Gap between filled and empty levels and defect formation energy of point defects in crystals that contain carbon

Using VASP 6.6.1 at the r2SCAN level, the gap between filled and empty levels and defect formation energy were computed for 9 point defects in crystals that contain carbon, and the table below reports them.

```
crystal  crystal structure                                            defect  gap between filled and empty levels (eV)  defect formation energy (eV)
ZnCO3                 R-3c                  C interstitial, cell of 41 atoms                                       2.4                          5.02
K2PdC2               P-3m1                      Pd vacancy, cell of 29 atoms                                       1.7                          1.57
Si7SnC8                 Pm  C-on-Si antisite (site 5 of 7), cell of 32 atoms                                       1.6                          4.64
C                  diamond                  C interstitial, cell of 55 atoms                                       1.2                         12.28
Si5C3                P-43m                 Si interstitial, cell of 33 atoms                                       0.1                          3.05
SiC                   P3m1         C vacancy (site 2 of 3), cell of 23 atoms                                       0.0                          3.34
Si5SnC6                 Cm         C vacancy (site 3 of 6), cell of 35 atoms                                       0.0                          4.84
GeSiC2               P-4m2        C vacancy (next to 4 Ge), cell of 31 atoms                                       0.0                          2.78
Si4SnC5                 Cm                 Sn interstitial, cell of 31 atoms                                       0.0                         13.24
```

If the crystals that contain silicon are taken separately, their 6 values of gap between filled and empty levels average 0.3 eV, whereas the others average 1.8 eV. The values for gap between filled and empty levels and defect formation energy appear unrelated in this table. The workflow considers neutral defects only, with energies for atoms taken from or given to the pure elements.